Calculated Fermi velocity, density and volume per atom for a set of crystals that contain tantalum

The table lists the Fermi velocity, density and volume per atom of 19 crystals that contain tantalum, calculated at the r2SCAN level with the unnamed code. The mean atomic mass requires no calculation and is obtained from the chemical formula.

```
crystal,structure,mean atomic mass (u),mean Fermi velocity (×10⁵ m/s),density (g/cm³),volume per atom (Å³)
TaNbP2,P3m1,84,2.38,7.06,19.74
TaPt3,Cu3Au type,192,2.63,20.32,15.65
TaNbN2,P3m1,75,3.33,9.61,13.05
TaAlNi2,Heusler,81,3.74,10.33,13.07
TaAlCoCu,P4mm,83,3.79,10.45,13.12
TaNiSi,half-Heusler,89,4.01,9.97,14.87
ZrTaSiC,R3m,78,4.03,8.63,15.02
TaPd,CsCl type,144,4.03,14.42,16.54
Ta2Cl,C2/m,132,4.17,12.27,17.93
TaW2C,R-3m,140,4.24,16.58,14.04
ZrTa,Cmmm,136,4.33,11.25,20.08
TiTaAl2,P4/mmm,71,4.45,7.19,16.33
Ta2Si,CdI2 type,130,4.94,12.32,17.51
TaPbSe2,P-6m2,137,5.53,9.26,24.48
TaWN2,Imm2,98,5.54,15.59,10.46
TaPd3,I4/mmm,125,5.61,13.68,15.18
ZrTaC2,P-4m2,74,5.97,8.14,15.11
TaSi,rock salt,105,6.98,10.30,16.85
TaRe,Cmmm,184,7.16,18.89,16.14
```

Within this table, no clear relation between the volume per atom and the Fermi velocity is apparent. With volume per atom values of 14.87 Å³ and 15.11 Å³, TaNiSi and ZrTaC2 are nearly matched, yet their Fermi velocity is 4.01 ×10⁵ m/s and 5.97 ×10⁵ m/s, respectively. The highest Fermi velocity in the table, 7.16 ×10⁵ m/s, belongs to TaRe, and the lowest, 2.38 ×10⁵ m/s, to TaNbP2.